### Results for films that contain sulfur: minimum direct gap, electron affinity and ionisation energy

For 7 films that contain sulfur, the minimum direct gap, electron affinity and ionisation energy were calculated with optB88-vdW in CP2K. The results are given below. The crystal structures were relaxed with r2SCAN before these calculations.

```
crystal,crystal structure,film,minimum direct gap (eV),electron affinity (eV),ionisation energy (eV)
HfSnS4(110),Imma,5.1 Å,1.292,4.97,6.170
ZnHgSeS(11-20),P3m1,8.1 Å,1.362,4.68,6.042
Zn3SeS2(010),Imm2,17.3 Å,1.831,4.12,5.952
ZrS2(100),Pca2_1,9.6 Å,1.397,3.36,4.588
Pb2TeS(11-20),R-3m,10.9 Å,0.343,4.28,4.484
Ba2S3(110),I4_1md,4.2 Å,1.772,2.59,4.292
KHgS(001),C2/m,21.3 Å,1.127,2.29,3.323
```

In general, a higher ionisation energy goes with a larger electron affinity in this table. The tendency does not hold for Zn3SeS2(010) and Pb2TeS(11-20). Although Zn3SeS2(010) has a higher ionisation energy (5.952 eV against 4.484 eV), its electron affinity is smaller (4.12 eV against 4.28 eV). HfSnS4(110) shows the largest electron affinity in the table (4.97 eV). The smallest electron affinity belongs to KHgS(001) (2.29 eV).